The volume per atom and density of crystals of space group P6_3/mmc that contain arsenic

Calculations with r2SCAN in the unnamed code provided the volume per atom and density of 13 crystals of space group P6_3/mmc that contain arsenic, which are listed in the table below. The mean atomic mass requires no calculation, since it is determined by the formula alone.

| crystal | volume per atom (Å³) | density (g/cm³) | mean atomic mass (u) |
|---|---|---|---|
| SrAuAs | 24.8 | 8.03 | 120 |
| SrPtAs | 23.7 | 8.34 | 119 |
| SrIrAs | 23.2 | 8.45 | 118 |
| BaAgAs | 27.8 | 6.36 | 107 |
| SrAgAs | 24.9 | 6.01 | 90 |
| SrRhAs | 23.1 | 6.36 | 88 |
| MoAs | 16.2 | 8.78 | 85 |
| CaAgAs | 22.3 | 5.52 | 74 |
| Nb2AsC | 14.4 | 7.88 | 68 |
| Ni3As | 11.2 | 9.30 | 63 |
| Fe3As | 12.6 | 7.97 | 61 |
| CaCuAs | 19.8 | 4.98 | 60 |
| LiGaAs | 17.1 | 4.90 | 51 |

A crystal with a higher mean atomic mass usually also has a larger volume per atom, with some exceptions. Nb2AsC and CaCuAs run against this tendency. Nb2AsC has the higher mean atomic mass of the two (68 u and 60 u), while its volume per atom is smaller (14.4 Å³ and 19.8 Å³). Of all entries, BaAgAs shows the largest volume per atom and Ni3As the smallest, with values of 27.8 Å³ and 11.2 Å³. The series CaAgAs 22.3 Å³, SrAgAs 24.9 Å³, BaAgAs 27.8 Å³ differs in only one element, taken from successive rows of the same group. The volume per atom rises at each step.